## Computed Debye temperature and longitudinal speed of sound for crystals of space group C2/m that contain nitrogen

The table below lists the Debye temperature and longitudinal speed of sound of 18 crystals of space group C2/m that contain nitrogen, all calculated with PET-MAD-S 1.6 in UPET. Not every crystal here is necessarily makeable, and these calculations cannot settle that. Some exist only on paper.

| crystal | elastic Debye temperature (K) | longitudinal speed of sound (km/s) |
|---|---|---|
| ZnH8Br2N4 | 315 | 3.69 |
| Hf5CN4 | 476 | 5.57 |
| MgCd2C3N6 | 403 | 5.77 |
| HfNb2N3 | 507 | 6.32 |
| Hf2V2CN3 | 555 | 6.64 |
| TaMo5N6 | 603 | 6.96 |
| Zr5NbN6 | 575 | 7.11 |
| Y6ScInN8 | 586 | 7.12 |
| YAlN2 | 644 | 7.42 |
| Ti2Nb3N5 | 645 | 7.85 |
| YScN2 | 707 | 8.09 |
| YSc4InN6 | 706 | 8.15 |
| Sc2Al3GaIn2N8 | 744 | 8.40 |
| Sc5InN6 | 776 | 8.69 |
| Sc2Al3InN6 | 871 | 9.36 |
| ScAl4InN6 | 881 | 9.44 |
| Sc4AlN5 | 921 | 9.94 |
| Sc3Al2N5 | 958 | 10.15 |

In most cases, the crystals with a higher Debye temperature also show a higher longitudinal speed of sound. Exceptions exist. Take Hf5CN4: its Debye temperature, 476 K, is higher than that of MgCd2C3N6, 403 K. Yet its longitudinal speed of sound, 5.57 km/s, is lower than that of MgCd2C3N6, 5.77 km/s.